### Table of formation energy and mean nearest-neighbour distance for crystals of space group P-43m

The table lists the formation energy and mean nearest-neighbour distance of 10 crystals of space group P-43m, calculated with PET-OMAD-S in UPET. The mean atomic mass is not a calculated result but follows from the formula.

| crystal | formation energy (eV/atom) | mean atomic mass (u) | mean nearest-neighbour distance (Å) |
|---|---|---|---|
| ScAl3N4 | -1.46 | 22.7 | 1.9331 |
| Mg4ZrN4 | -0.82 | 27.2 | 2.1091 |
| Na3LiCl4 | -1.76 | 27.2 | 2.4949 |
| Li4Mg4BiAs3 | -0.64 | 46.6 | 2.7091 |
| Mg3Cu3As4 | -0.13 | 56.3 | 2.4901 |
| Na2Cd3S4 | -0.71 | 56.8 | 2.5881 |
| HfSn3C4 | 0.56 | 72.8 | 2.1701 |
| Mg3Cu3Sb4 | 0.00 | 75.1 | 2.6596 |
| Na3VTe4 | -0.45 | 78.8 | 2.7243 |
| Mg3Cu3Bi4 | 0.14 | 109.9 | 2.7471 |

Of all entries, Mg3Cu3Bi4 has the largest mean nearest-neighbour distance, 2.7471 Å, and ScAl3N4 the smallest, 1.9331 Å. Most crystals with a higher mean atomic mass also show a larger mean nearest-neighbour distance, although the pattern is not strict. HfSn3C4 has a higher mean atomic mass than Li4Mg4BiAs3 (72.8 u against 46.6 u), yet its mean nearest-neighbour distance is smaller: 2.1701 Å against 2.7091 Å. In the series Mg3Cu3As4 2.4901 Å, Mg3Cu3Sb4 2.6596 Å, Mg3Cu3Bi4 2.7471 Å, one element moves down its group, and the mean nearest-neighbour distance rises at each step.